## Calculated mean nearest-neighbour distance, work function and surface energy of films with (11-20) faces

We calculated the mean nearest-neighbour distance, work function and surface energy of 15 films with (11-20) faces. The method was LDA. The calculations ran in CP2K.

```
crystal,crystal structure,film,mean nearest-neighbour distance (Å),work function (eV),surface energy (J/m²)
SiGe2C(11-20),P3m1,5.3 Å,2.0238,4.971,1.13
NiCu(11-20),R-3m,8.7 Å,2.3807,4.849,2.64
ZnCoAsBr(11-20),R3m,5.3 Å,2.2950,4.829,0.47
NiCuSb2(11-20),P-3m1,14.2 Å,2.5092,4.792,1.05
TiNiSi4(11-20),R-3m,5.5 Å,2.3005,4.779,1.84
Al2GaNi2(11-20),P3m1,6.0 Å,2.3588,4.778,1.90
MoC(11-20),WC type,10.2 Å,2.1160,4.662,4.04
AlCu(11-20),R-3m,8.2 Å,2.5025,4.608,1.42
AlNi(11-20),R-3m,6.8 Å,2.3954,4.409,2.11
Al2CS(11-20),R3m,5.2 Å,1.9678,4.372,1.60
Al(11-20),hcp,7.1 Å,2.7490,4.181,1.15
LaHg2(11-20),P6/mmm,7.5 Å,3.0283,4.096,1.13
Zr(11-20),hcp,11.1 Å,3.0034,3.472,1.93
La2Ni2I(11-20),P-6m2,4.1 Å,2.6278,3.256,1.14
Y(11-20),hcp,9.0 Å,3.3744,3.231,1.21
```

No crystal in the table has a mean nearest-neighbour distance above that of Y(11-20), which is 3.3744 Å. No crystal has one below that of Al2CS(11-20), which is 1.9678 Å. The work function and the mean nearest-neighbour distance tend to move in opposite directions. There may be exceptions.

Not every pair follows the trend. For NiCu(11-20), the work function is 4.849 eV and the mean nearest-neighbour distance is 2.3807 Å. For Al2CS(11-20), they are 4.372 eV and 1.9678 Å. So NiCu(11-20) has the larger work function but the larger mean nearest-neighbour distance. A similar work function does not mean a similar mean nearest-neighbour distance. La2Ni2I(11-20) and Y(11-20) show this. Their work functions are 3.256 eV and 3.231 eV, their mean nearest-neighbour distances 2.6278 Å and 3.3744 Å.